Table of minimum optical phonon frequency and volume per atom: crystals of two elements

The table lists 9 crystals of two elements with their minimum optical phonon frequency and volume per atom, all calculated with r2SCAN in the unnamed code.

| crystal | min. optical phonon at Γ (cm⁻¹) | volume per atom (Å³) |
|---|---|---|
| CO2 (P3_221) | 210.05 | 7.1 |
| HgSe (P3_221) | 29.82 | 27.8 |
| SrSn3 (Cu3Au type) | -65.61 | 28.4 |
| Ge4C (I-4m2) | 66.52 | 17.9 |
| Ge3Sb4 (P6_3/m) | -77.82 | 33.9 |
| CaF2 (P-62m) | 83.36 | 12.1 |
| TiAs (NiAs type) | 190.59 | 17.6 |
| GaIn3 (Cmmm) | 14.83 | 24.3 |
| Hf3Ag (Cu3Au type) | 85.31 | 20.6 |

No crystal here has a volume per atom above that of Ge3Sb4, which is 33.9 Å³, and none has one below that of CO2, which is 7.1 Å³. On the whole, the volume per atom falls as the minimum optical phonon frequency rises: where the minimum optical phonon frequency is higher, the volume per atom tends to be smaller. Compare HgSe and GaIn3: the minimum optical phonon frequency is 29.82 cm⁻¹ for HgSe and 14.83 cm⁻¹ for GaIn3, while the volume per atom is 27.8 Å³ and 24.3 Å³. So here the higher minimum optical phonon frequency goes with the larger volume per atom. In the table of phonon frequencies, a negative value stands for an imaginary frequency. Where one appears, the structure is not stable in this form.